### Results for films that contain oxygen: mean nearest-neighbour distance, surface energy and minimum direct gap

We calculated the mean nearest-neighbour distance, surface energy and minimum direct gap of 11 films that contain oxygen with PBE, using GPAW 26.7.0, and collect the results here.

| crystal | crystal structure | film | mean nearest-neighbour distance (Å) | surface energy (J/m²) | minimum direct gap (eV) |
|---|---|---|---|---|---|
| Rh2O3(0001) | R-3c | 7.0 Å | 1.99 | 1.2 | 0.354 |
| Cd2SnO4(010) | Pbam | 15.2 Å | 2.13 | 0.8 | 0.495 |
| GeSnO4(001) | P2/c | 7.6 Å | 1.90 | 1.4 | 0.838 |
| ZnO(11-20) | wurtzite | 9.9 Å | 1.95 | 0.9 | 1.251 |
| HfSnO4(010) | Pnc2 | 7.3 Å | 2.01 | 1.7 | 2.308 |
| Ba2LaTaO6(010) | C2/m | 12.3 Å | 2.17 | 1.0 | 2.338 |
| ZrTiO4(001) | P2_12_12 | 11.4 Å | 1.95 | 2.2 | 2.535 |
| TiO2(001) | Pnma | 9.1 Å | 1.86 | 0.7 | 2.685 |
| Y2O3(0001) | R-3c | 7.6 Å | 2.16 | 1.3 | 2.818 |
| ScAl3O6(10-10) | P-3m1 | 10.9 Å | 1.88 | 1.1 | 3.139 |
| YTaO4(010) | P2/c | 11.1 Å | 1.97 | 0.6 | 4.186 |

Of all the crystals listed, YTaO4(010) has the largest minimum direct gap (4.186 eV) and Rh2O3(0001) the smallest (0.354 eV). Across the table, the minimum direct gap does not follow the surface energy in any obvious way. The mean minimum direct gap is 1.214 eV for the 3 crystals that contain tin and 2.413 eV for all others.